Density, mean nearest-neighbour distance and formation energy of crystals of space group P6/mmm that contain gallium

We ran r2SCAN calculations in GPAW for 6 crystals of space group P6/mmm that contain gallium. The table shows the resulting density, mean nearest-neighbour distance and formation energy. The mean atomic mass is not a calculated result. It follows from the formula.

| crystal | density (g/cm³) | mean nearest-neighbour distance (Å) | formation energy (eV/atom) | mean atomic mass (u) |
|---|---|---|---|---|
| BaGaAu4 | 11.601 | 2.9167 | -0.3933 | 165.8 |
| BaGa5 | 5.960 | 2.8552 | -0.2868 | 81.0 |
| SrGa2 | 4.859 | 2.8194 | -0.5893 | 75.7 |
| CaGa2 | 4.321 | 2.7385 | -0.5612 | 59.8 |
| ScGa2 | 5.817 | 2.6433 | -0.6179 | 61.5 |
| HfGa2 | 10.151 | 2.5636 | -0.3630 | 106.0 |

The highest density in the table belongs to BaGaAu4, at 11.601 g/cm³. The lowest belongs to CaGa2, at 4.321 g/cm³. Where the density is higher, the mean atomic mass is usually higher too. ScGa2 and SrGa2 go against this tendency. ScGa2 has the higher density (5.817 g/cm³ against 4.859 g/cm³), but its mean atomic mass is lower (61.5 u against 75.7 u). SrGa2 is less dense than ScGa2 despite its heavier atoms. This comes down to volume per atom. It is 25.9 Å³ for SrGa2 and 17.5 Å³ for ScGa2. Mass over volume per atom gives density, so nothing else is needed to explain it.